Exercise: volume per atom, formation energy, density and band gap across crystals of space group R-3m that contain oxygen

Here 8 crystals of space group R-3m that contain oxygen are compared by their volume per atom, formation energy, density and band gap, each value calculated with r2SCAN+D4 as implemented in the unnamed plane-wave code.

\begin{tabular}{lrrrr}
\hline
crystal & volume per atom (Å³) & formation energy (eV/atom) & density (g/cm³) & band gap (eV) \\
\hline
LiAlO2 & 7.92 & -3.0124 & 3.457 & 7.57 \\
AlCuO2 & 9.14 & -2.0462 & 5.563 & 0.94 \\
NaAlO2 & 9.31 & -2.8226 & 3.654 & 5.99 \\
GaCuO2 & 10.78 & -1.5431 & 6.363 & 1.34 \\
Zn2GaIn3O8 & 12.01 & -1.8395 & 6.645 & 2.10 \\
GaIn3Cd2O8 & 13.15 & -1.7671 & 6.920 & 1.65 \\
CsTe2O6 & 15.67 & -1.3330 & 5.699 & 1.00 \\
LaCuO2 & 17.96 & -2.5125 & 5.420 & 2.74 \\
\hline
\end{tabular}

- The band gap ranges from 0.94 eV for AlCuO2 up to 7.57 eV for LiAlO2.
- As a rule, though not without exceptions, a higher formation energy goes with a smaller band gap in this table.
- Compare GaCuO2 with AlCuO2. With -1.5431 eV/atom against -2.0462 eV/atom, GaCuO2 has the higher formation energy, and still its band gap is larger: 1.34 eV against 0.94 eV.
- The 3 crystals that contain aluminium have a mean band gap of 4.83 eV. The others average 1.77 eV.